### Nitrogen-doped crystals that contain phosphorus and their calculated gap between filled and empty levels and substitution energy

Listed below are the gap between filled and empty levels and substitution energy of 9 nitrogen-doped crystals that contain phosphorus, as calculated using PBEsol and the unnamed code.

```
crystal,crystal structure,defect,gap between filled and empty levels (eV),substitution energy (eV)
CdSiP2,I-42d,"N-doped, cell of 32 atoms",1.0,0.0
YPO4,I4_1/amd,"N-doped, cell of 36 atoms",0.4,5.3
Ga5As3P2,R3m,"N-doped, cell of 40 atoms",0.0,1.3
Na3InP2O8,C2/m,"N-doped, cell of 42 atoms",0.7,5.0
Al3In5Sb6P2,Pm,"N-doped, cell of 32 atoms",0.0,0.8
Ga3InP4,Amm2,"N-doped, cell of 32 atoms",0.2,1.5
ZnSnP2,I-42d,"N-doped, cell of 32 atoms",0.3,1.1
AlIn5As2P4,Cm,"N-doped, cell of 36 atoms",0.2,0.9
CdGeP2,I-42d,"N-doped, cell of 32 atoms",0.5,0.9
```

The gap between filled and empty levels and the substitution energy appear to be unrelated in this table. The defects considered are in the neutral charge state. Their energies are given for atoms exchanged with the pure elements.